### The mean nearest-neighbour distance and formation energy of crystals of space group I-4m2

I ran SevenNet-0 calculations in SevenNet for 10 crystals of space group I-4m2, and the table gives the mean nearest-neighbour distance and formation energy that came out of them.

| crystal | mean nearest-neighbour distance (Å) | formation energy (eV/atom) |
|---|---|---|
| AlIn2Sb3 | 2.7954 | −0.13 |
| BaMnCoAs2 | 2.5753 | −0.62 |
| GaSi | 2.5707 | 0.25 |
| ErAgSO | 2.4838 | −1.54 |
| ZrVCoSi2 | 2.4638 | −0.71 |
| ZrNiRuSi2 | 2.4561 | −0.81 |
| Zn3Se2S | 2.4303 | −0.74 |
| YNbO4 | 2.0414 | −3.03 |
| BaSrCu4O4 | 1.9911 | −1.38 |
| ScAl2N3 | 1.9517 | −1.45 |

The mean nearest-neighbour distance ranges from 1.9517 Å for ScAl2N3 to 2.7954 Å for AlIn2Sb3. Crystals with a higher formation energy mostly have a larger mean nearest-neighbour distance as well. Zn3Se2S and ErAgSO go against this: with −0.74 eV/atom against −1.54 eV/atom, Zn3Se2S has the higher formation energy, while its mean nearest-neighbour distance (2.4303 Å) is smaller than that of ErAgSO (2.4838 Å).